I ran PBEsol calculations in FLEUR for 8 crystals that contain hafnium, and the table gives the resulting densities of states near the Fermi level. All structures had been relaxed with r2SCAN first, and the calculations here were done on those. The mean atomic mass was not a result of the calculations but followed from the formula.

```
crystal	structure	DOS within 0.2 eV of the Fermi level (states/eV per atom)	mean atomic mass (u)
HfTi3N4	R-3m	0.383	47.26
Ba2HfNbO6	P4/mmm	0.242	64.21
HfTiN	Cmmm	0.456	80.12
Hf2TiIrSi4	Pm	0.449	88.68
Hf4CN3	I4/mmm	0.255	96.00
Hf2AlC	P6_3/mmc	0.297	98.99
ZrHf3N2	Amm2	0.434	109.12
HfTe	NiAs type	0.340	153.05
```

In this table the density of states near the Fermi level and the mean atomic mass showed no clear relation. In terms of density of states near the Fermi level, HfTiN was at the top with 0.456 states/eV per atom and Ba2HfNbO6 at the bottom with 0.242 states/eV per atom. For the 3 crystals that contain titanium, the density of states near the Fermi level averaged 0.429 states/eV per atom, compared with 0.314 states/eV per atom for the remaining ones.